**Notes on mean nearest-neighbour distance, density and formation energy in crystals that contain boron**

Table of mean nearest-neighbour distance, density and formation energy, calculated with MACE-MPA-0+D3(BJ) in MACE, covering 13 crystals that contain boron. These calculations do not show whether all of these crystals can be made. Some exist only on paper.

| crystal | structure | mean nearest-neighbour distance (Å) | density (g/cm³) | formation energy (eV/atom) |
|---|---|---|---|---|
| Ga3B2SbAs4 | R3m | 2.265 | 5.50 | 0.08 |
| GaBAs2 | R3m | 2.185 | 5.28 | 0.09 |
| Ba2CaB2O6 | R-3m | 1.736 | 4.64 | −3.06 |
| AlInBAs2P | C222_1 | 2.293 | 4.49 | −0.03 |
| Al2GaBAs4 | Pm | 2.286 | 4.39 | −0.15 |
| B2Se3 | P3_121 | 1.938 | 4.03 | 0.10 |
| Ga2BP3 | Imm2 | 2.111 | 3.99 | −0.23 |
| Al2InBN4 | Amm2 | 1.717 | 3.51 | −0.17 |
| YSc3B4O12 | R32 | 1.534 | 3.50 | −3.24 |
| Al2BN3 | Cmc2_1 | 1.685 | 3.43 | −1.31 |
| BP | zinc blende | 1.941 | 3.08 | −0.46 |
| Al2BP3 | Imm2 | 2.114 | 2.57 | −0.35 |
| B2O3 | P3_121 | 1.373 | 2.46 | −2.56 |

AlInBAs2P has the largest mean nearest-neighbour distance, at 2.293 Å. B2O3 has the smallest, at 1.373 Å. The mean nearest-neighbour distance broadly follows the formation energy: a higher formation energy usually comes with a larger mean nearest-neighbour distance. Against the trend, B2Se3 has a mean nearest-neighbour distance of 1.938 Å, smaller than the 2.286 Å of Al2GaBAs4, even though its formation energy of 0.10 eV/atom is higher than the −0.15 eV/atom of Al2GaBAs4. The same happens with Al2InBN4 against BP. Al2InBN4 shows the higher formation energy, −0.17 eV/atom to −0.46 eV/atom, while its mean nearest-neighbour distance of 1.717 Å is smaller than the 1.941 Å of BP.